We calculated the band gap and effective electron mass of 6 crystals that contain lanthanum with PBE+U, using SIESTA 5.4.2. The results are shown in the table below. These calculations did not relax the structures themselves. The structures had already been relaxed with LDA.

| crystal | structure | band gap (eV) | electron mass (mₑ) |
|---|---|---|---|
| La2Zr3Ag2O10 | I4/mmm | 1.7 | 0.6 |
| KLaSn2O6 | P4/mmm | 1.6 | 0.2 |
| La2Ti3Ag2O10 | I4/mmm | 1.8 | 0.7 |
| La2Ag2Ge3O10 | I4/mmm | 0.3 | 0.2 |
| La2Hf3Ag2O10 | I4/mmm | 1.6 | 0.6 |
| KLaHf2O6 | Pmm2 | 3.6 | 0.6 |

- The band gap and the effective electron mass tend to go together here. In most cases, a crystal whose band gap is larger also has an effective electron mass that is larger, although there can be exceptions.
- We can see an exception when we compare KLaHf2O6 with La2Ti3Ag2O10. KLaHf2O6 has the larger band gap (3.6 eV against 1.8 eV), and yet its effective electron mass of 0.6 mₑ is smaller than the 0.7 mₑ of La2Ti3Ag2O10.
- Of all the crystals in the table, KLaHf2O6 has the largest band gap, at 3.6 eV, and La2Ag2Ge3O10 has the smallest band gap, at 0.3 eV.
- Consider the series La2Ti3Ag2O10 1.8 eV, La2Zr3Ag2O10 1.7 eV, La2Hf3Ag2O10 1.6 eV. Only one element changes here, each time to the next one down the same group, and the band gap goes down at each step.